Density, longitudinal speed of sound, transverse speed of sound and shear modulus calculated for crystals of space group P-42_1m

The following table contains density, longitudinal speed of sound, transverse speed of sound and shear modulus for 9 crystals of space group P-42_1m. The values were calculated with MACE at the MACE-MPA-0 level.

```
crystal     density (g/cm³)  longitudinal speed of sound (km/s)  transverse speed of sound (km/s)  shear modulus (GPa)
Y2Si3N4O3               4.2                                 8.3                               4.7                92.96
TiVO4                   4.3                                 8.5                               4.5                86.08
La2Si3N4O3              4.9                                 7.4                               4.1                81.36
TiNbO4                  4.9                                 7.7                               3.9                73.95
MgSb2O6                 5.6                                 6.6                               3.7                74.89
HfVO4                   7.0                                 6.8                               3.6                90.22
HfGeO4                  7.8                                 6.4                               3.6                99.79
TaVO4                   7.1                                 6.7                               3.6                90.14
MgBi2O6                 7.2                                 4.8                               2.5                45.09
```

The highest transverse speed of sound in the table is found for Y2Si3N4O3 (4.7 km/s), the lowest for MgBi2O6 (2.5 km/s). Where the density is higher, the transverse speed of sound is, as a rule, lower. This tendency is not followed by HfGeO4 and MgBi2O6. Although HfGeO4 has the higher density (7.8 g/cm³ against 7.2 g/cm³), its transverse speed of sound is higher (3.6 km/s against 2.5 km/s). The density of TaVO4 (7.1 g/cm³) is nearly the same as that of MgBi2O6 (7.2 g/cm³), but the transverse speed of sound differs clearly: 3.6 km/s against 2.5 km/s.